### A table of minimum direct gap, volume per atom and effective hole mass for crystals of four elements

I ran optB88-vdW calculations in CP2K 2026.2 for 13 crystals of four elements, and the table below gives the minimum direct gap, volume per atom and effective hole mass that came out of them.

```
crystal            minimum direct gap (eV)  volume per atom (Å³)  hole mass (mₑ)
SrLi2SnS4 (I-42m)                     2.36                 22.51           0.858
Sn5Te2SeS2 (I4mm)                     0.42                 30.87           0.258
AlInB2N4 (P3m1)                       0.65                  9.49           0.622
KLiSn4I10 (I422)                      1.50                 38.81           1.056
Al3InAs2P2 (P3m1)                     0.86                 23.56           0.238
BaSrTi2O6 (P4mm)                      2.29                 12.75           1.202
ZnHgPb6Te8 (P2/m)                     0.44                 35.74           0.376
LuPbAsI2 (P-6m2)                      0.93                 44.81           0.913
SrPbAsI (R3m)                         1.49                 35.89           0.653
W3MoSe2S6 (P3m1)                      0.96                 19.02           0.812
Al3In2As3P2 (R3m)                     0.64                 24.76           0.199
Ti2BrN2Cl (Pmm2)                      0.65                 17.61           0.330
Mg3ZnSi4N8 (P1)                       4.12                 10.78           1.185
```

No crystal in the table has an effective hole mass above that of BaSrTi2O6, which is 1.202 mₑ, or below that of Al3In2As3P2, which is 0.199 mₑ. The minimum direct gap and the effective hole mass broadly go together here, so that a larger minimum direct gap usually comes with a larger effective hole mass.

Not every pair fits, though. Al3InAs2P2 has a minimum direct gap of 0.86 eV and ZnHgPb6Te8 one of 0.44 eV, so Al3InAs2P2 is the one with the larger minimum direct gap, and still its effective hole mass of 0.238 mₑ is smaller than the 0.376 mₑ of ZnHgPb6Te8. For KLiSn4I10 and SrPbAsI the minimum direct gap is nearly the same, 1.50 eV against 1.49 eV, whereas the effective hole mass differs markedly, 1.056 mₑ against 0.653 mₑ. The mean effective hole mass is 0.353 mₑ for the 3 crystals that contain indium and 0.764 mₑ for all the others.